**Calculated elastic constant C44 and shear modulus of crystals of space group P3m1**

For this exercise we take 11 crystals of space group P3m1 and tabulate their elastic constant C44 and shear modulus. Every value was calculated with PBEsol, using Quantum ESPRESSO.

```
crystal,C44 (GPa),shear modulus (GPa)
TiWC,104.0,126
AlGaBP3,52.2,60
MgBeO2,45.7,53
SrGaSiH,44.6,46
HfMoSi,80.3,45
AlGaSbP,28.7,37
ZnBeSe2,31.1,37
AlAgS2,24.1,36
GaIn2AsP2,29.2,33
AlIn2Sb3,20.5,23
Hg2TeS,11.2,13
```

The elastic constant C44 and the shear modulus broadly rise together: the crystals with a higher elastic constant C44 are, for the most part, those with a higher shear modulus. Compare HfMoSi with MgBeO2: HfMoSi has the higher elastic constant C44, 80.3 GPa as against 45.7 GPa, and yet its shear modulus (45 GPa) is lower than that of MgBeO2 (53 GPa). The shear modulus is highest for TiWC (126 GPa) and lowest for Hg2TeS (13 GPa).